**Table of substitution energy, change in volume per atom and distance to the site's neighbours for point defects in crystals that contain silicon**

11 point defects in crystals that contain silicon listed. Their substitution energy, change in volume per atom and distance to the site's neighbours were calculated with PBE, run in VASP 6.6.1.

```
crystal   crystal structure                                                                defect  substitution energy (eV)  change in volume (%)  mean distance to neighbours (Å)
W3MoSi8                Pmmm                                            Ni-doped, cell of 24 atoms                      1.36                 −0.13                            2.601
Si7Sn                 P-43m                                             C-doped, cell of 32 atoms                      1.42                 −3.71                            2.071
Ta2Si          antifluorite                                             B-doped, cell of 24 atoms                     −0.02                 −2.31                            2.480
Si5SnC6                P3m1                                            Ga-doped, cell of 36 atoms                      2.03                  0.98                            2.052
Co3RhSi4                 R3  Ir-doped, +1.6% biaxial strain in the (0001) plane, cell of 32 atoms                      0.28                  0.10                            2.633
ZrSiS                P4/nmm                                            Cl-doped, cell of 24 atoms                      0.86                  0.51                            2.772
CoSi                  P2_13                                            Ni-doped, cell of 32 atoms                      0.18                  0.22                            2.545
NbNiSi         half-Heusler                                            Hf-doped, cell of 24 atoms                     −1.33                  0.67                            2.481
Si2Ge3Sn              I-4m2                                            Bi-doped, cell of 30 atoms                      0.92                  1.67                            2.754
Si3Ge3N8               R-3m                                             O-doped, cell of 28 atoms                     −1.17                  1.01                            2.025
Si2GeC                   Cm                                            As-doped, cell of 32 atoms                      0.34                  0.18                            2.376
```

Sorting by substitution energy says little about change in volume per atom here. Average substitution energy: 1.46 eV over the 3 crystals that contain tin, 0.06 eV over all others. Largest value of substitution energy is for Ga-doped Si5SnC6 (2.03 eV). Smallest is for Hf-doped NbNiSi (−1.33 eV). Defects: neutral. Energies: atoms exchanged with the pure elements.